Calculated change in volume per atom, substitution energy and distance to the site's neighbours of point defects in crystals that contain gallium

For 8 point defects in crystals that contain gallium, the change in volume per atom, substitution energy and distance to the site's neighbours were calculated with SevenNet-l3i5, using SevenNet 0.13.0, and the results are collected in the following table.

| crystal | crystal structure | defect | change in volume (%) | substitution energy (eV) | mean distance to neighbours (Å) |
|---|---|---|---|---|---|
| GaBO3 | R-3c | Ge-doped, cell of 40 atoms | 4.1 | 4.24 | 1.774 |
| GaAlN2 | Cm | Ge-doped, cell of 32 atoms | 0.5 | 1.61 | 1.936 |
| Al5GaN6 | Cm | Sn-doped, cell of 24 atoms | 4.7 | 4.61 | 2.160 |
| Ga3Sb2As | Imm2 | Si-doped, cell of 30 atoms | −0.5 | 0.91 | 2.526 |
| AlGaInP3 | P3m1 | Hg-doped, cell of 36 atoms | 1.3 | 1.77 | 2.557 |
| AlGaIn3P5 | R3m | Hg-doped, cell of 40 atoms | 0.7 | 1.27 | 2.573 |
| GaCd2AgTe4 | I-42m | Sn-doped, cell of 32 atoms | 1.3 | 0.61 | 2.867 |
| GaTe | rock salt | Al-doped, cell of 54 atoms | 0.1 | −0.28 | 2.872 |

If the crystals are compared pairwise, the one with the larger distance to the site's neighbours mostly has the lower substitution energy. If Sn-doped Al5GaN6 is compared with Ge-doped GaBO3, the tendency is seen to be reversed. The distance to the site's neighbours of Sn-doped Al5GaN6 (2.160 Å) is larger than that of Ge-doped GaBO3 (1.774 Å), whereas its substitution energy (4.61 eV) is higher than that of Ge-doped GaBO3 (4.24 eV). The highest substitution energy in the table is found for Sn-doped Al5GaN6, at 4.61 eV, and the lowest substitution energy for Al-doped GaTe, at −0.28 eV.

All defects are taken as neutral. Their energies refer to atoms exchanged with the pure elements.